**Calculated minimum direct gap and effective hole mass of crystals that contain tellurium**

For 6 crystals that contain tellurium we ran PBE+D4 calculations in CP2K 2026.2. The table shows the resulting minimum direct gap and effective hole mass. All structures used here were first relaxed with PBEsol. The mean atomic mass in the table is not a calculated result. It follows directly from the formula.

| crystal | structure | minimum direct gap (eV) | mean atomic mass (u) | hole mass (mₑ) |
|---|---|---|---|---|
| Zn4TeSe2S | Pm | 0.813 | 72 | 0.241 |
| Cd6TeSe2S3 | Cm | 0.513 | 88 | 0.253 |
| MgCd4Te2Se3 | R3m | 0.394 | 97 | 0.211 |
| ZnGa2Te4 | I-4 | 1.348 | 102 | 0.207 |
| Mg2HgTe3 | P3m1 | 0.621 | 105 | 0.163 |
| CdHg2Te3 | C2 | 0.633 | 149 | 0.540 |

We do not see any clear link between mean atomic mass and effective hole mass for these crystals.